# Calculated band gaps for crystals that contain oxygen

The band gaps in the following table were computed in VASP 6.6.1 with r2SCAN, for 10 crystals that contain oxygen. The structures used here come from an earlier relaxation with PBEsol, not with the method used for these values. Unlike the other columns, the mean atomic mass was not calculated but taken from the formula.

```
crystal,structure,mean atomic mass (u),band gap (eV)
VCoO4,Cmmm,28.98,0.00
CaCoO2,P4/mmm,32.75,0.00
Y2MgGeO6,P4/mmm,37.07,3.30
Si3Sb4O12,I-43d,40.17,4.47
AlBiO4,P3_221,49.99,1.66
HfTiW2O10,Pmm2,53.86,0.49
Cs2SiSnO4,P-3m1,59.58,0.00
BaZrNbPbO6,Pmmm,62.47,0.00
BaSnSeO2,P4/mmm,73.40,0.00
NdBrO,Cmme,80.05,1.75
```

Comparing the mean atomic mass with the band gap, there is no clear relation between them for this set of crystals.